### Crystals of space group R-3m: density of states near the Fermi level and volume per atom

For 6 crystals of space group R-3m, I calculated density of states near the Fermi level and volume per atom with r2SCAN in the unnamed code, and the table collects them.

```
crystal,DOS within 0.2 eV of the Fermi level (states/eV per atom),volume per atom (Å³)
ThPb,0.754,30.35
Pd3GePb2,0.445,19.14
InBi,0.560,29.52
Ag2Sn,0.284,20.20
Ni3Sn2O2,0.370,14.55
Nb3Ru2N5,0.291,10.34
```

There is a tendency for volume per atom and density of states near the Fermi level to rise together: where the volume per atom is larger, the density of states near the Fermi level is usually higher too. Not every crystal follows the trend. For Ag2Sn the volume per atom is 20.20 Å³, larger than the 14.55 Å³ of Ni3Sn2O2, and still its density of states near the Fermi level (0.284 states/eV per atom) is lower than that of Ni3Sn2O2 (0.370 states/eV per atom). Of all entries, ThPb shows the highest density of states near the Fermi level, 0.754 states/eV per atom, and Ag2Sn the lowest, 0.284 states/eV per atom.